Calculated electron affinity, mean nearest-neighbour distance and minimum direct gap of sheets that contain bromine

Listed below are 6 sheets that contain bromine together with their electron affinity, mean nearest-neighbour distance and minimum direct gap, as calculated with r2SCAN+D3(BJ) in the unnamed plane-wave code.

| crystal | form | electron affinity (eV) | mean nearest-neighbour distance (Å) | minimum direct gap (eV) |
|---|---|---|---|---|
| CdBr2 | parallel, Br over Cd | 3.83 | 2.7849 | 3.75 |
| BiBrO | single layer | 4.68 | 2.6076 | 3.42 |
| AuBr | single layer | 3.21 | 2.4842 | 2.35 |
| IrBr3 | 2 layers | 4.00 | 2.4925 | 1.97 |
| Nb2SeS3Br4 | 3 layers | 4.24 | 2.4263 | 1.52 |
| NbBr2O | 2 layers | 4.83 | 2.2225 | 1.30 |

The mean nearest-neighbour distance is largest for CdBr2 (2.7849 Å) and smallest for NbBr2O (2.2225 Å). On the whole, the mean nearest-neighbour distance is larger in crystals whose minimum direct gap is larger, although not in every case. The tendency breaks down for AuBr and IrBr3: AuBr has the larger minimum direct gap of the two (2.35 eV against 1.97 eV), yet its mean nearest-neighbour distance (2.4842 Å) is smaller than that of IrBr3 (2.4925 Å).